**Effective hole mass and formation energy for a set of crystals of space group R3m that contain germanium**

This table gives the effective hole mass and formation energy of 15 crystals of space group R3m that contain germanium. The figures were calculated, using PBEsol within Quantum ESPRESSO. The column of mean atomic masses needs no calculation, since it comes straight from the formula.

```json
[
  {"crystal": "Hf4NiPt3Ge4", "hole mass (mₑ)": 0.41, "formation energy (eV/atom)": -0.934, "mean atomic mass (u)": 137.4},
  {"crystal": "Zr4NiPt3Ge4", "hole mass (mₑ)": 0.51, "formation energy (eV/atom)": -0.969, "mean atomic mass (u)": 108.3},
  {"crystal": "Ti2Pt2SiGe", "hole mass (mₑ)": 0.70, "formation energy (eV/atom)": -0.941, "mean atomic mass (u)": 97.8},
  {"crystal": "Ge4SnTe4S", "hole mass (mₑ)": 0.08, "formation energy (eV/atom)": -0.164, "mean atomic mass (u)": 95.2},
  {"crystal": "Ti4NiPt3Ge4", "hole mass (mₑ)": 0.80, "formation energy (eV/atom)": -0.841, "mean atomic mass (u)": 93.8},
  {"crystal": "Si3Ge7", "hole mass (mₑ)": 0.09, "formation energy (eV/atom)": 0.014, "mean atomic mass (u)": 59.3},
  {"crystal": "Si5Ge9", "hole mass (mₑ)": 0.11, "formation energy (eV/atom)": 0.016, "mean atomic mass (u)": 56.7},
  {"crystal": "Si3Ge5", "hole mass (mₑ)": 0.11, "formation energy (eV/atom)": 0.014, "mean atomic mass (u)": 55.9},
  {"crystal": "ZrHfGe2O6", "hole mass (mₑ)": 1.45, "formation energy (eV/atom)": -2.514, "mean atomic mass (u)": 51.1},
  {"crystal": "Si9Ge5", "hole mass (mₑ)": 0.16, "formation energy (eV/atom)": 0.013, "mean atomic mass (u)": 44.0},
  {"crystal": "Si3Ge", "hole mass (mₑ)": 0.18, "formation energy (eV/atom)": 0.010, "mean atomic mass (u)": 39.2},
  {"crystal": "Ge2SiN4", "hole mass (mₑ)": 0.68, "formation energy (eV/atom)": -0.442, "mean atomic mass (u)": 32.8},
  {"crystal": "NaGeNO", "hole mass (mₑ)": 1.31, "formation energy (eV/atom)": -0.217, "mean atomic mass (u)": 31.4},
  {"crystal": "Si13Ge", "hole mass (mₑ)": 0.21, "formation energy (eV/atom)": 0.004, "mean atomic mass (u)": 31.3},
  {"crystal": "Si6GeC7", "hole mass (mₑ)": 0.62, "formation energy (eV/atom)": -0.175, "mean atomic mass (u)": 23.2}
]
```

As a general trend, a crystal with a larger effective hole mass tends to have a lower formation energy. The trend does not hold for NaGeNO and Zr4NiPt3Ge4. Although the effective hole mass of NaGeNO is larger (1.31 mₑ against 0.51 mₑ), its formation energy of -0.217 eV/atom is higher than the -0.969 eV/atom of Zr4NiPt3Ge4. If we separate out the 9 crystals that contain silicon, their mean effective hole mass comes to 0.32 mₑ, compared with 0.76 mₑ for the rest. The largest effective hole mass in the table belongs to ZrHfGe2O6, at 1.45 mₑ, and the smallest to Ge4SnTe4S, at 0.08 mₑ.